Effective electron mass, effective hole mass and band gap of crystals that contain magnesium

For 15 crystals that contain magnesium, the table gives the effective electron mass, effective hole mass and band gap, as calculated with PBE in Quantum ESPRESSO 7.5.

| crystal | structure | electron mass (mₑ) | hole mass (mₑ) | band gap (eV) |
|---|---|---|---|---|
| MgZnSnO4 | Pmma | 0.25 | 2.790 | 1.3 |
| Mg3Cd3Se5S | P3m1 | 0.14 | 0.413 | 1.1 |
| Mg2Zn2TeSeS2 | P1 | 0.18 | 0.442 | 1.4 |
| KMg4AsO3 | P-6m2 | 0.17 | 0.828 | 1.3 |
| Y2MgTe4 | P-6m2 | 1.03 | 0.734 | 1.0 |
| Mg2ZrTiS6 | R3 | 1.38 | 0.632 | 1.1 |
| MgCd3S4 | P-4m2 | 0.16 | 0.403 | 1.4 |
| Mg3ZnO4 | R-3m | 0.33 | 1.115 | 3.1 |
| MgCd4Se5 | R3m | 0.08 | 0.223 | 0.7 |
| Mg2SiSnN4 | I-4 | 0.25 | 1.092 | 2.0 |
| MgAl4CdO8 | F-43m | 0.34 | 1.069 | 3.5 |
| Mg3Cd2TeS4 | R3m | 0.17 | 0.312 | 0.4 |
| MgZn5O6 | P-3m1 | 0.20 | 1.134 | 1.1 |
| MgSiO3 | P2_1/c | 0.42 | 6.910 | 4.7 |
| Mg2CdHgTe4 | Cm | 0.10 | 0.232 | 0.9 |

Of all entries, Mg2ZrTiS6 has the largest effective electron mass and MgCd4Se5 the smallest: 1.38 mₑ and 0.08 mₑ. The effective electron mass tends to be larger where the effective hole mass is larger. Counterexample: MgZn5O6 and Mg2ZrTiS6. Effective hole mass: 1.134 mₑ and 0.632 mₑ. Effective electron mass: 0.20 mₑ and 1.38 mₑ. So MgZn5O6 has the larger effective hole mass and yet the smaller effective electron mass.